# Crystals that contain sulfur and their mean nearest-neighbour distance and band gap

For 14 crystals that contain sulfur, the mean nearest-neighbour distance and band gap given below were obtained from PBEsol calculations carried out in GPAW.

```
crystal,structure,mean nearest-neighbour distance (Å),band gap (eV)
Zn3Cd3SeS5,Cm,2.3802,1.2
Ga4Ge2SeS,I-4,2.4428,0.5
Ga2Tl2TeSeS2,Pma2,2.5950,0.2
MgPbS2,P3m1,2.5379,1.1
LiBiS2,Amm2,2.5827,0.6
YSnSbS4,I-4m2,2.6951,0.0
Ga3SbS4,I4/mmm,2.6355,0.0
Al2GaInS6,Pm,2.2660,1.4
Sc2ZrAs2SeS,Pmm2,2.6163,0.0
LiSbS2,C2/c,2.6070,0.0
Li2MnSnS4,I-42m,2.3905,0.6
Ti2NiSe2S2,Cm,2.3854,0.0
Hg4Pb2Te3S3,P3m1,2.7274,0.0
GeSnS2,Cmc2_1,2.4748,0.5
```

Mean nearest-neighbour distance and band gap are negatively correlated in this set: crystals whose mean nearest-neighbour distance is larger mostly have a smaller band gap. Compared with Ti2NiSe2S2, LiBiS2 combines a larger mean nearest-neighbour distance (2.5827 Å versus 2.3854 Å) with a larger band gap (0.6 eV versus 0.0 eV), contrary to the tendency stated above. With 2.7274 Å, Hg4Pb2Te3S3 has the largest mean nearest-neighbour distance of all entries, whereas the mean nearest-neighbour distance of Al2GaInS6, 2.2660 Å, is the smallest. For Zn3Cd3SeS5 and Li2MnSnS4, the mean nearest-neighbour distance is almost the same (2.3802 Å versus 2.3905 Å), whereas the band gap differs clearly (1.2 eV versus 0.6 eV).